Table of density and elastic constant C13 for crystals of space group P4/mmm

The table below lists the density and elastic constant C13 of 7 crystals of space group P4/mmm, calculated with PET-OMat-S in UPET 0.3.1.

| crystal | density (g/cm³) | C13 (GPa) |
|---|---|---|
| Ti2TaRu4W | 11.9 | 211 |
| Nb3Co12W | 10.1 | 162 |
| Mn3FeNi4 | 7.9 | 148 |
| TiNbCN | 6.5 | 136 |
| BaZrFe2O6 | 6.0 | 82 |
| Ga2Co | 7.5 | 82 |
| YCd4BiO4 | 7.0 | 45 |

Crystals with a higher density generally have a higher elastic constant C13 as well, although the trend is not without exceptions. The tendency does not hold for Ga2Co and TiNbCN. The density is 7.5 g/cm³ for Ga2Co and 6.5 g/cm³ for TiNbCN, while the elastic constant C13 is 82 GPa and 136 GPa respectively, so the elastic constant C13 of Ga2Co is lower. Ti2TaRu4W tops the table for density with 11.9 g/cm³, while BaZrFe2O6 comes last with 6.0 g/cm³.